### Ionisation energy, band gap and electron affinity for a set of films with (11-20) faces that contain selenium

Calculations with HSE06 in VASP 6.6.1 were carried out for 16 films with (11-20) faces that contain selenium. The table gives the resulting ionisation energy, band gap and electron affinity. The structures used here are those obtained from a relaxation with r2SCAN.

```
crystal	crystal structure	film	ionisation energy (eV)	band gap (eV)	electron affinity (eV)
Zn4SeS3(11-20)	P3m1	3.8 Å	6.909	4.173	2.7
Zn2BeSe2S(11-20)	P3m1	3.8 Å	6.824	4.181	2.6
InAgSe2(11-20)	R-3m	3.9 Å	6.585	3.301	3.3
BeCdHgSe3(11-20)	P3m1	4.1 Å	6.502	2.908	3.6
MgZn2Se3(11-20)	P3m1	8.1 Å	6.492	3.200	3.3
CdHgSeS(11-20)	P3m1	8.5 Å	6.308	2.069	4.2
ZnHgSeS(11-20)	R3m	8.1 Å	6.225	2.092	4.1
ZnHgSe2(11-20)	P3m1	8.3 Å	6.208	2.073	4.1
Cd4Te2SeS(11-20)	R3m	11.0 Å	5.920	1.982	3.9
In4CdP4Se(11-20)	R3m	4.2 Å	5.860	2.507	3.4
ZnHgTeSe(11-20)	R3m	8.6 Å	5.744	1.847	3.9
CdHg2Te2Se(11-20)	P3m1	9.2 Å	5.617	1.539	4.1
CdPbTeSe(11-20)	R3m	8.5 Å	5.277	1.669	3.6
Sn3Te2Se(11-20)	P-3m1	4.4 Å	5.033	1.511	3.5
SnPb2Se3(11-20)	P-3m1	8.6 Å	4.736	1.341	3.4
Sn2Pb3Se4S(11-20)	R3m	6.4 Å	4.678	0.914	3.8
```

- There is a general tendency for the band gap to be larger in crystals whose ionisation energy is higher.
- CdHgSeS(11-20) and In4CdP4Se(11-20) run against this tendency. CdHgSeS(11-20) has the higher ionisation energy of the two (6.308 eV against 5.860 eV), yet its band gap is smaller (2.069 eV against 2.507 eV).
- Of the crystals in the table, Zn4SeS3(11-20) has the highest ionisation energy (6.909 eV) and Sn2Pb3Se4S(11-20) the lowest (4.678 eV).
- Of the crystals in the table, 3 contain tin. Their mean ionisation energy is 4.816 eV, while that of the other crystals is 6.190 eV.